This page collects 8 crystals with the cubic Laves structure together with their minimum optical phonon frequency and density of states near the Fermi level, which we calculated with PBE using CP2K 2026.2. Unlike the other columns, the mean atomic mass comes straight from the formula rather than from the calculations.

```
crystal	mean atomic mass (u)	min. optical phonon at Γ (cm⁻¹)	DOS within 0.2 eV of the Fermi level (states/eV per atom)
LaSc2	76.3	-118.0	3.579
SrIr2	157.4	-31.9	1.053
Li2Pb	73.7	-30.1	0.444
Ga2Pb	115.5	59.2	0.438
ZrCo2	69.7	99.2	1.316
LaNi2	85.4	101.5	0.581
LaAl2	64.3	111.3	0.649
CaAl2	31.3	176.1	0.456
```

Of all the crystals in the table, CaAl2 has the highest minimum optical phonon frequency at 176.1 cm⁻¹, while LaSc2 has the lowest at −118.0 cm⁻¹. Crystals with a higher mean atomic mass mostly have a lower minimum optical phonon frequency, although the trend is not strict. Ga2Pb and LaSc2 break the pattern: Ga2Pb has the higher mean atomic mass of the two (115.5 u versus 76.3 u), and still its minimum optical phonon frequency (59.2 cm⁻¹) is higher than that of LaSc2 (−118.0 cm⁻¹).

Imaginary phonon frequencies appear in the table as negative numbers, and wherever one of them turns up, the structure is not stable in this form.